The values of elastic constant C33, longitudinal speed of sound, entropy at 298 K and density in this table are calculated, not measured. They come from PBEsol runs in VASP 6.6.1 for 12 crystals of space group P-42m.

| crystal | C33 (GPa) | longitudinal speed of sound (km/s) | entropy at 298 K (J/(K·mol of atoms)) | density (g/cm³) |
|---|---|---|---|---|
| Li2HgI4 | 18 | 1.99 | 48.7 | 4.86 |
| Ag2HgI4 | 21 | 1.99 | 55.8 | 6.06 |
| Cu2HgI4 | 29 | 2.43 | 50.5 | 6.17 |
| AlGaIn2Sb4 | 68 | 3.82 | 40.6 | 5.33 |
| In4SbAs2P | 76 | 4.00 | 39.3 | 5.45 |
| AlGaIn2As4 | 92 | 4.55 | 35.1 | 5.12 |
| AlGa2InAs4 | 102 | 4.79 | 33.5 | 5.01 |
| Al4SbAs2P | 104 | 5.77 | 27.8 | 3.59 |
| Ga4SbAs2P | 106 | 4.83 | 33.2 | 5.16 |
| Al2GaInP4 | 116 | 6.28 | 25.5 | 3.50 |
| AlGa2InP4 | 123 | 5.94 | 26.8 | 3.92 |
| AlGaIn2N4 | 223 | 6.58 | 18.2 | 6.09 |

Of all entries, AlGaIn2N4 shows the highest elastic constant C33 (223 GPa). The lowest elastic constant C33 belongs to Li2HgI4 (18 GPa). Crystals with a higher elastic constant C33 mostly have a higher longitudinal speed of sound as well. The tendency has exceptions. Compare Ga4SbAs2P with Al4SbAs2P. The elastic constant C33 of Ga4SbAs2P is higher, at 106 GPa versus 104 GPa. Its longitudinal speed of sound, at 4.83 km/s versus 5.77 km/s, is lower all the same.